### Carbon-doped crystals that contain nitrogen compared by density of states near the Fermi level and distance to the site's neighbours

This entry collects the density of states near the Fermi level and distance to the site's neighbours of 17 carbon-doped crystals that contain nitrogen. All values come from PBEsol calculations run in the unnamed plane-wave code.

```
crystal,crystal structure,defect,DOS within 0.4 eV of the Fermi level (states/eV per atom),mean distance to neighbours (Å)
ZrN,rock salt,"C-doped, cell of 32 atoms",0.31,2.269
MoN,P6_3/mmc,"C-doped, cell of 32 atoms",0.41,2.149
ZrHfN2,P4/mmm,"C-doped, +1% biaxial strain in the (001) plane, cell of 32 atoms",0.30,2.264
TaNbN2,P-6m2,"C-doped, cell of 48 atoms",0.22,2.186
Nb4N5,I4/m,"C-doped, cell of 36 atoms",0.24,2.152
Zr3NbN4,Cmmm,"C-doped, cell of 32 atoms",0.35,2.245
TaNb3PN3,Pm,"C-doped, cell of 32 atoms",0.26,2.307
ZrHfN,Cmmm,"C-doped, cell of 24 atoms",0.49,2.262
Ti5Ge3N,P6_3/mcm,"C-doped, cell of 36 atoms",0.58,2.140
Ti2N,I4_1/amd,"C-doped, cell of 30 atoms",0.47,2.069
Hf5N4,R-3m,"C-doped, cell of 36 atoms",0.42,2.251
W2MoN3,P-6m2,"C-doped, +2% biaxial strain in the (0001) plane, cell of 24 atoms",0.51,2.185
HfTi7N4,Amm2,"C-doped, cell of 24 atoms",0.51,2.095
Ga2AsN,R3m,"C-doped, cell of 28 atoms",0.13,2.045
Nb4N3,I4/mmm,"C-doped, cell of 35 atoms",0.42,2.160
Hf4InN3,P6_3/mmc,"C-doped, cell of 48 atoms",0.24,2.230
Hf3Nb5N8,Pmm2,"C-doped, cell of 32 atoms",0.33,2.211
```

Whatever the density of states near the Fermi level, the distance to the site's neighbours varies without any evident dependence on it in this set. Averaged over the 3 crystals that contain titanium, the density of states near the Fermi level is 0.52 states/eV per atom, against 0.33 states/eV per atom for the rest. No crystal here exceeds C-doped Ti5Ge3N in density of states near the Fermi level, and none falls below C-doped Ga2AsN, whose value of 0.13 states/eV per atom compares with 0.58 states/eV per atom for C-doped Ti5Ge3N.